Calculated mean nearest-neighbour distance and surface energy of films that contain silicon

Using MACE-MPA-0 as implemented in MACE 0.3.16, the mean nearest-neighbour distance and surface energy were calculated for 12 films that contain silicon. The results are shown below.

| crystal | crystal structure | film | mean nearest-neighbour distance (Å) | surface energy (J/m²) |
|---|---|---|---|---|
| HfTaSi(110) | Fmmm | 4.5 Å | 2.6475 | 1.96 |
| MoSiSn(0001) | P3_212 | 7.0 Å | 2.6284 | 0.91 |
| TiSi2(001) | Fddd | 4.2 Å | 2.5428 | 1.72 |
| CoPtSiGe(001) | P2_1 | 11.0 Å | 2.3736 | 0.97 |
| Ni3Pd2PtSi3(010) | Amm2 | 21.0 Å | 2.3557 | 1.66 |
| NiIrSi2(100) | Pmn2_1 | 12.2 Å | 2.3389 | 1.89 |
| Fe2SiGe(001) | P2_1 | 4.5 Å | 2.3375 | 1.77 |
| NiPtSi2(100) | Pmn2_1 | 7.0 Å | 2.3260 | 1.59 |
| MnCoSi(001) | Pnma | 6.8 Å | 2.3176 | 2.21 |
| Si3Ge5C2(11-20) | R3m | 7.2 Å | 2.1114 | 0.55 |
| SnSiO4(100) | Pmn2_1 | 8.9 Å | 1.8280 | 1.10 |
| Al2Ga2SiO8(001) | C2/m | 22.3 Å | 1.8201 | 1.38 |

If we sort the crystals by mean nearest-neighbour distance, the surface energy goes up and down without a clear pattern. Look at HfTaSi(110) (mean nearest-neighbour distance 2.6475 Å, surface energy 1.96 J/m²) and MoSiSn(0001) (mean nearest-neighbour distance 2.6284 Å, surface energy 0.91 J/m²): close in the one, clearly apart in the other. Looking down the surface energy column, the largest value belongs to MnCoSi(001) (2.21 J/m²) and the smallest to Si3Ge5C2(11-20) (0.55 J/m²).